All 10 films that contain germanium in the table were run through VASP 6.6.1 with LDA to obtain their electron affinity and minimum direct gap. Structures were relaxed beforehand with PBE.

| crystal | crystal structure | film | electron affinity (eV) | minimum direct gap (eV) |
|---|---|---|---|---|
| SiGeO4(010) | Cmmm | 12.4 Å | 6.10 | 2.0 |
| Si2Ge(11-20) | P3m1 | 5.9 Å, H-capped | 3.49 | 1.4 |
| GeSe2(110) | I-42d | 12.8 Å | 4.93 | 1.4 |
| SiGeSn(010) | Cm | 8.4 Å, H-capped | 3.72 | 1.2 |
| GeSnO4(010) | Cmmm | 6.6 Å | 6.84 | 1.2 |
| SiGe(11-20) | P-3m1 | 9.9 Å, H-capped | 3.71 | 1.2 |
| Si4GeSn(010) | Imm2 | 6.1 Å, H-capped | 3.72 | 1.0 |
| SiGe3(10-10) | P6_3mc | 10.4 Å, H-capped | 3.87 | 0.7 |
| Si3Ge5C2(010) | Cm | 7.3 Å | 4.73 | 0.4 |
| Cu2GeS3(010) | Cc | 11.3 Å | 4.95 | 0.3 |

At the top of the range sits SiGeO4(010), with a minimum direct gap of 2.0 eV. Cu2GeS3(010) is at the bottom with 0.3 eV. Knowing the electron affinity of a crystal here says little about its minimum direct gap. GeSe2(110) and Cu2GeS3(010) have nearly the same electron affinity (4.93 eV and 4.95 eV), but their minimum direct gap differs clearly: 1.4 eV against 0.3 eV.